## Crystals that contain hafnium: Fermi velocity and density of states near the Fermi level

Listed below are 11 crystals that contain hafnium with their Fermi velocity and density of states near the Fermi level, as computed with PBEsol in Quantum ESPRESSO. The mean atomic mass is not a result of the calculations. It follows from the chemical formula.

```
crystal	structure	mean Fermi velocity (×10⁵ m/s)	mean atomic mass (u)	DOS within 0.2 eV of the Fermi level (states/eV per atom)
HfAlPd	half-Heusler	1.521	103.96	1.783
ZrHfAlCu	F-43m	2.356	90.06	1.609
HfTi3	P-6m2	2.506	80.52	1.034
HfTi	CsCl type	3.053	113.18	2.140
LaHfCoAu	Amm2	3.449	143.33	0.800
HfTi	P4/mmm	3.752	113.18	1.642
HfCrN2	P3m1	3.777	64.62	0.523
ZrHfC	R3m	3.919	93.91	0.502
ZrHfSiGe	Pmmm	4.093	92.61	0.426
HfNbSi2	Pmmm	5.292	81.89	0.545
HfNbC2	P4/mmm	7.114	73.85	0.297
```

HfNbC2 has the highest Fermi velocity in the table, 7.114 ×10⁵ m/s. The lowest value, 1.521 ×10⁵ m/s, belongs to HfAlPd. Crystals with a higher density of states near the Fermi level generally have a lower Fermi velocity. Contrary to this tendency, the Fermi velocity of HfTi (CsCl type) (3.053 ×10⁵ m/s) is higher than that of ZrHfAlCu (2.356 ×10⁵ m/s), even though the density of states near the Fermi level of HfTi (CsCl type) (2.140 states/eV per atom) is higher than that of ZrHfAlCu (1.609 states/eV per atom). HfTi (P4/mmm) and HfTi3 also run counter to the tendency. Although HfTi (P4/mmm) has the higher density of states near the Fermi level, at 1.642 states/eV per atom compared with 1.034 states/eV per atom, its Fermi velocity of 3.752 ×10⁵ m/s is higher than the 2.506 ×10⁵ m/s of HfTi3.